## Data brief: longitudinal speed of sound and bulk modulus of crystals that contain oxygen

The table lists the longitudinal speed of sound and bulk modulus of 13 crystals that contain oxygen, calculated with PBEsol in the unnamed plane-wave code.

```
crystal     structure  longitudinal speed of sound (km/s)  bulk modulus (GPa)
TaAl2SbO8          Cm                                7.09              181.26
LaScAlGaO6         R3                                7.18              178.94
NbWO4            Cmmm                                7.31              279.04
RbV2O5           Pmmn                                4.66               43.43
GeO         rock salt                                5.50              126.14
HfGeO4           Cmmm                                6.89              224.58
SnSiO4           P2_1                                3.86               25.37
AlGaO3            R32                                8.62              231.60
La3GaO          Pm-3m                                4.25               74.85
CuPdO2           R-3m                                5.63              180.21
Ag2SiO3          Pmmn                                4.93              115.38
Al4SnO8          C2/m                                8.16              167.67
ScAlBi2O6      P4/mmm                                6.14              181.73
```

- Where the longitudinal speed of sound is higher, the bulk modulus is mostly higher too.
- Al4SnO8 and HfGeO4 run against this: Al4SnO8 has the higher longitudinal speed of sound (8.16 km/s against 6.89 km/s), yet its bulk modulus is lower, 167.67 GPa against 224.58 GPa.
- The 5 crystals that contain aluminium have a mean longitudinal speed of sound of 7.44 km/s, against 5.38 km/s for the others.
- The longitudinal speed of sound of AlGaO3 is the highest in the table, at 8.62 km/s, and that of SnSiO4 the lowest, at 3.86 km/s.